Calculated minimum direct gap and electron affinity for sheets that contain selenium

The values below were calculated, not measured. They cover minimum direct gap and electron affinity for 9 sheets that contain selenium and were obtained with LDA in GPAW 26.7.0. These calculations used structures relaxed previously with PBE+D3(BJ).

| crystal | form | minimum direct gap (eV) | electron affinity (eV) |
|---|---|---|---|
| GeSnSe4 | single layer | 0.34 | 5.551 |
| BiSbTeSe2 | turned 180°, Se over Sb | 0.56 | 5.043 |
| SnSe2 | 4 layers | 0.73 | 5.624 |
| HfPt2Se6 | single layer | 0.87 | 4.758 |
| GaSe | 4 layers | 0.96 | 4.468 |
| Bi4Se5S | single layer | 1.17 | 5.343 |
| HfSe2 | parallel, Se over Se | 1.22 | 5.404 |
| GeAsSe | 3 layers | 1.55 | 4.300 |
| WMo2Se2S4 | single layer | 1.71 | 4.163 |

On the whole, a larger electron affinity went with a smaller minimum direct gap in this table. The comparison of HfSe2 with HfPt2Se6 ran the other way. With 5.404 eV against 4.758 eV, HfSe2 had the larger electron affinity, yet its minimum direct gap of 1.22 eV was larger than the 0.87 eV of HfPt2Se6. The electron affinity ranged from 4.163 eV for WMo2Se2S4 to 5.624 eV for SnSe2.